This covers 18 crystals of space group R-3m. For each one the table gives minimum optical phonon frequency, elastic constant C33, elastic constant C13 and volume per atom, calculated with MACE-MPA-0 in MACE.

```json
[
  {"crystal": "Mg2BiBr", "min. optical phonon at Γ (cm⁻¹)": -50, "C33 (GPa)": 52, "C13 (GPa)": 24.42, "volume per atom (Å³)": 27.9},
  {"crystal": "Pb7Se5S2", "min. optical phonon at Γ (cm⁻¹)": 20, "C33 (GPa)": 64, "C13 (GPa)": 35.44, "volume per atom (Å³)": 29.4},
  {"crystal": "In2SbP", "min. optical phonon at Γ (cm⁻¹)": 57, "C33 (GPa)": 70, "C13 (GPa)": 42.72, "volume per atom (Å³)": 25.0},
  {"crystal": "TiSn3S8", "min. optical phonon at Γ (cm⁻¹)": 53, "C33 (GPa)": 88, "C13 (GPa)": 25.71, "volume per atom (Å³)": 22.9},
  {"crystal": "La2AgAu4Pb", "min. optical phonon at Γ (cm⁻¹)": 27, "C33 (GPa)": 93, "C13 (GPa)": 54.79, "volume per atom (Å³)": 24.1},
  {"crystal": "KAsO2", "min. optical phonon at Γ (cm⁻¹)": -191, "C33 (GPa)": 119, "C13 (GPa)": 41.21, "volume per atom (Å³)": 14.7},
  {"crystal": "Mg5TeS4", "min. optical phonon at Γ (cm⁻¹)": 60, "C33 (GPa)": 127, "C13 (GPa)": 37.47, "volume per atom (Å³)": 19.3},
  {"crystal": "Hf4WSi5", "min. optical phonon at Γ (cm⁻¹)": 64, "C33 (GPa)": 155, "C13 (GPa)": 106.81, "volume per atom (Å³)": 18.3},
  {"crystal": "AuPO2", "min. optical phonon at Γ (cm⁻¹)": -331, "C33 (GPa)": 242, "C13 (GPa)": 87.75, "volume per atom (Å³)": 13.4},
  {"crystal": "ZrNiSi4", "min. optical phonon at Γ (cm⁻¹)": 104, "C33 (GPa)": 247, "C13 (GPa)": 66.82, "volume per atom (Å³)": 15.8},
  {"crystal": "TiTaN2", "min. optical phonon at Γ (cm⁻¹)": 84, "C33 (GPa)": 333, "C13 (GPa)": 228.98, "volume per atom (Å³)": 10.1},
  {"crystal": "V4MoN5", "min. optical phonon at Γ (cm⁻¹)": -91, "C33 (GPa)": 340, "C13 (GPa)": 227.66, "volume per atom (Å³)": 8.9},
  {"crystal": "Ni3Pd", "min. optical phonon at Γ (cm⁻¹)": 86, "C33 (GPa)": 352, "C13 (GPa)": 121.89, "volume per atom (Å³)": 12.2},
  {"crystal": "Al2NiB6", "min. optical phonon at Γ (cm⁻¹)": 68, "C33 (GPa)": 360, "C13 (GPa)": 109.43, "volume per atom (Å³)": 8.2},
  {"crystal": "Zr3Hf4N7", "min. optical phonon at Γ (cm⁻¹)": 56, "C33 (GPa)": 397, "C13 (GPa)": 193.68, "volume per atom (Å³)": 11.9},
  {"crystal": "MgPtO2", "min. optical phonon at Γ (cm⁻¹)": 142, "C33 (GPa)": 417, "C13 (GPa)": 51.46, "volume per atom (Å³)": 11.8},
  {"crystal": "Hf2V3N5", "min. optical phonon at Γ (cm⁻¹)": 81, "C33 (GPa)": 425, "C13 (GPa)": 185.94, "volume per atom (Å³)": 9.9},
  {"crystal": "Si5CN8", "min. optical phonon at Γ (cm⁻¹)": -701, "C33 (GPa)": 672, "C13 (GPa)": 106.52, "volume per atom (Å³)": 8.3}
]
```

There is a rough inverse trend. A higher elastic constant C13 mostly comes with a smaller volume per atom. MgPtO2 and Hf4WSi5 are a counterexample. With 106.81 GPa against 51.46 GPa, Hf4WSi5 has the higher elastic constant C13. But its volume per atom is larger: 18.3 Å³, against 11.8 Å³ for MgPtO2. I split the table. The 5 crystals that contain nitrogen average 188.56 GPa in elastic constant C13. The remaining ones average 61.99 GPa. About the phonon table: negative frequencies there are really imaginary frequencies. They show that this form of the structure is not stable.